Table of density and volume per atom for crystals that contain oxygen

We calculated the density and volume per atom of 9 crystals that contain oxygen with PBEsol+D3(BJ). The calculations were run in VASP 6.6.1. The results are in the table. The mean atomic mass is fixed by the formula. The calculations do not change it.

| crystal | structure | density (g/cm³) | mean atomic mass (u) | volume per atom (Å³) |
|---|---|---|---|---|
| Sr3SnO | Pm-3m | 5.19 | 80 | 25.44 |
| CoO | rock salt | 7.10 | 37 | 8.76 |
| PbHNO4 | P1 | 5.16 | 41 | 13.17 |
| SnO2 | I4_1/amd | 6.13 | 50 | 13.60 |
| BaTiO3 | cubic perovskite | 6.25 | 47 | 12.39 |
| CaO | rock salt | 3.52 | 28 | 13.23 |
| SnO2 | Pa-3 | 7.58 | 50 | 11.00 |
| GdO | zinc blende | 7.90 | 87 | 18.20 |
| TiO2 | P4_2/mnm | 4.34 | 27 | 10.19 |

The highest density belongs to GdO, with 7.90 g/cm³. The lowest density belongs to CaO, with 3.52 g/cm³. There is a trend in the table. Crystals with a higher density tend to have a higher mean atomic mass. Compare CoO with Sr3SnO. The density is higher for CoO (7.10 g/cm³) than for Sr3SnO (5.19 g/cm³). But the mean atomic mass of CoO (37 u) is lower than that of Sr3SnO (80 u). The volume per atom is 25.44 Å³ for Sr3SnO. For CoO it is 8.76 Å³. This larger volume makes Sr3SnO less dense, although its atoms are heavier. A similar density does not mean a similar mean atomic mass. Sr3SnO and PbHNO4 have 5.19 g/cm³ and 5.16 g/cm³ for density. For mean atomic mass they have 80 u and 41 u.